Computed minimum direct gap and electron affinity of films with (100) faces

The following table covers 8 films with (100) faces and gives their minimum direct gap and electron affinity as calculated with TPSS in VASP 6.6.1. These calculations use structures previously relaxed with PBEsol.

| crystal | crystal structure | film | minimum direct gap (eV) | electron affinity (eV) |
|---|---|---|---|---|
| GaInO3(100) | C2/m | 12.7 Å | 2.1 | 4.69 |
| ZnCd2SeS2(100) | I-4m2 | 8.1 Å | 1.7 | 3.98 |
| In2Te5(100) | I4/m | 12.0 Å | 1.2 | 4.32 |
| HfO2(100) | – | 7 Å, O at the surface | 3.9 | 1.88 |
| ZnCl2(100) | Pna2_1 | 9.6 Å | 3.6 | 3.58 |
| SnSiO4(100) | Pmn2_1 | 5.9 Å | 1.6 | 5.96 |
| BaSrZr2O6(100) | I-42m | 11.6 Å | 3.8 | 2.14 |
| ZrO2(100) | P4_2/nmc | 5.4 Å | 2.7 | 1.92 |

HfO2(100) tops the table in minimum direct gap with 3.9 eV. In2Te5(100) sits at the bottom with 1.2 eV. Crystals with a larger minimum direct gap mostly have a smaller electron affinity. GaInO3(100) and ZnCd2SeS2(100) go the other way. GaInO3(100) has the larger minimum direct gap, 2.1 eV against 1.7 eV, and still its electron affinity is larger, 4.69 eV against 3.98 eV.